The following table holds calculated values. It gives the elastic constant C44 and longitudinal speed of sound for 14 crystals that contain nickel. The calculations used MACE-MPA-0 in MACE.

| crystal | structure | C44 (GPa) | longitudinal speed of sound (km/s) |
|---|---|---|---|
| ZrNi3 | Cu3Au type | 98 | 5.96 |
| NiPd | WC type | 57 | 4.99 |
| LiNi8 | I4/mmm | 114 | 5.76 |
| AlNi2Si | P4/mmm | 88 | 6.20 |
| Al3NiIrRu | P4mm | 110 | 6.12 |
| ZrNiF6 | Fm-3m | 22 | 6.40 |
| HfNiBi2O6 | R3 | 50 | 4.37 |
| NbNi4P2 | P4_2/mnm | 93 | 6.24 |
| In2NiCu2Au | P3m1 | 20 | 3.64 |
| Ni2Ir7 | P-31m | 149 | 5.48 |
| Ga2Ni6B | P-62m | 105 | 5.58 |
| Ga3In5Ni4 | P-43m | 26 | 3.89 |
| Co2NiRuSi8 | P4/mmm | 81 | 6.81 |
| FeCoNi2 | I-4m2 | 141 | 6.08 |

Among these crystals, the elastic constant C44 is highest for Ni2Ir7 (149 GPa). It is lowest for In2NiCu2Au (20 GPa). The longitudinal speed of sound does not follow the elastic constant C44 in any clear way here.